### The density and bulk modulus of crystals of space group C2/m

The following table lists 10 crystals of space group C2/m together with their density and bulk modulus, values that were obtained from PET-OMat-S calculations carried out in UPET.

```
crystal,density (g/cm³),bulk modulus (GPa)
Zn2Ni3Sn2,7.782,96.43
CaTiMn4Si4,4.730,129.15
Al2Cu2Pt,9.181,146.60
FeCoNi,8.653,168.80
Hf6TaB7,11.434,168.84
Zr5SnN6,7.118,189.15
TaW2Si6,9.434,201.64
Ti2W5,14.888,222.11
Ta2W3,17.972,248.04
TiTaWC3,11.681,302.47
```

Of all the crystals listed, TiTaWC3 shows the highest bulk modulus (302.47 GPa), while the lowest bulk modulus belongs to Zn2Ni3Sn2 (96.43 GPa). As a rough tendency, rather than a strict rule, the density is higher for those crystals whose bulk modulus is higher. Zr5SnN6 runs against this tendency: its bulk modulus of 189.15 GPa is higher than that of Al2Cu2Pt (146.60 GPa), yet its density, 7.118 g/cm³, is lower than the 9.181 g/cm³ found for Al2Cu2Pt. Averaging the bulk modulus separately gives 243.56 GPa for the 4 crystals that contain tungsten and 149.83 GPa for the rest of the table.